Results for crystals of two elements: Fermi velocity and density of states near the Fermi level

Below are the Fermi velocity and density of states near the Fermi level of 13 crystals of two elements. They were calculated with VASP, using r2SCAN. These calculations started from structures that had already been relaxed with PBEsol. The mean atomic mass followed from the formula and was not part of the calculated results.

```
crystal   structure  mean atomic mass (u)  mean Fermi velocity (×10⁵ m/s)  DOS within 0.2 eV of the Fermi level (states/eV per atom)
Ce3In    Cu3Au type                   134                            1.59                                                       1.71
IrMo3          Pmm2                   120                            3.83                                                       0.97
LiBi         P4/mmm                   108                           14.35                                                       0.30
RuMo           R-3m                    99                            5.73                                                       0.96
NiRh2          Immm                    88                            2.87                                                       1.58
CdCu           Amm2                    88                           12.81                                                       0.31
CrMo           Cmmm                    74                            6.08                                                       0.68
Al3Pt          C2/m                    69                            8.48                                                       0.31
CoCu           C2/m                    61                            4.05                                                       0.59
TiV         WC type                    49                            2.66                                                       1.59
Ni2Si        I4/mmm                    48                            6.89                                                       0.38
BP        NiAs type                    21                           11.04                                                       0.24
SiC            Fmmm                    20                            6.88                                                       0.32
```

Of all entries, the Fermi velocity of LiBi was highest (14.35 ×10⁵ m/s), and that of Ce3In was lowest (1.59 ×10⁵ m/s). Fermi velocity and density of states near the Fermi level tended to move in opposite directions: where the Fermi velocity was higher, the density of states near the Fermi level was mostly lower. One exception was LiBi: its Fermi velocity was higher than that of BP (14.35 ×10⁵ m/s against 11.04 ×10⁵ m/s), yet its density of states near the Fermi level was higher (0.30 states/eV per atom against 0.24 states/eV per atom).